The values of elastic constant C33, elastic constant C44 and elastic constant C11 in this table are calculated, not measured. They come from SevenNet-0 runs in SevenNet 0.13.0 for 10 crystals of space group P6_3/mmc.

| crystal | C33 (GPa) | C44 (GPa) | C11 (GPa) |
|---|---|---|---|
| Zn2Al2O5 | 315 | 54 | 232.06 |
| WMo2N | 331 | 46 | 358.18 |
| Al | 102 | 22 | 113.03 |
| TaW3C2 | 188 | 33 | 237.81 |
| InCuO2 | 296 | 12 | 162.71 |
| Na2S | 32 | 17 | 52.64 |
| Na2Se | 31 | 14 | 38.23 |
| Na2Te | 28 | 10 | 25.44 |
| Zr2AlC | 198 | 49 | 169.69 |
| AlAuS2 | 249 | 10 | 86.55 |

A higher elastic constant C11 usually goes with a higher elastic constant C44 here. This is a tendency, not a strict rule. WMo2N has a higher elastic constant C11 than Zn2Al2O5, at 358.18 GPa against 232.06 GPa. Yet its elastic constant C44 is lower, at 46 GPa against 54 GPa. TaW3C2 too goes against the tendency when set beside Zr2AlC. It has the higher elastic constant C11 of the two, 237.81 GPa compared with 169.69 GPa for Zr2AlC. Its elastic constant C44, 33 GPa, is lower than the 49 GPa found for Zr2AlC.